**Elastic constant C11, elastic constant C33 and formation energy of crystals that contain cadmium**

Let me start with what is in the table: 8 crystals that contain cadmium and their elastic constant C11, elastic constant C33 and formation energy, each value from a UPET 0.3.1 calculation with PET-MAD-S 1.6+D3(BJ).

```
crystal      structure  C11 (GPa)  C33 (GPa)  formation energy (eV/atom)
ZnCd3Br2Cl6       P3m1      59.31      25.55                      −1.351
Zn2CdHgS4         P3m1      89.96     125.00                      −0.775
CdPtBr6           R-3m      10.18      47.77                      −0.761
Zn2Cd3Te3S2        R3m      72.16      91.97                      −0.625
Zn2Cd3Te5          R3m      67.67      79.34                      −0.534
CdHgSeS           P3m1      74.25      83.83                      −0.509
CdSiAs2          I-42d     102.29      85.24                      −0.194
CdGeAs2          I-42d      93.98      80.29                      −0.138
```

Most of the time, the crystal with the higher elastic constant C11 is also the one with the higher formation energy. Take Zn2CdHgS4 and Zn2Cd3Te5, though. The elastic constant C11 of Zn2CdHgS4 is higher, 89.96 GPa to 67.67 GPa, but its formation energy, at −0.775 eV/atom, is lower than the −0.534 eV/atom of Zn2Cd3Te5. Here's one grouping: 4 crystals that contain zinc, with a mean formation energy of −0.821 eV/atom, and the others, with a mean of −0.401 eV/atom. If we look down the formation energy column, CdGeAs2 has the highest formation energy, −0.138 eV/atom, while ZnCd3Br2Cl6 has the lowest formation energy, −1.351 eV/atom.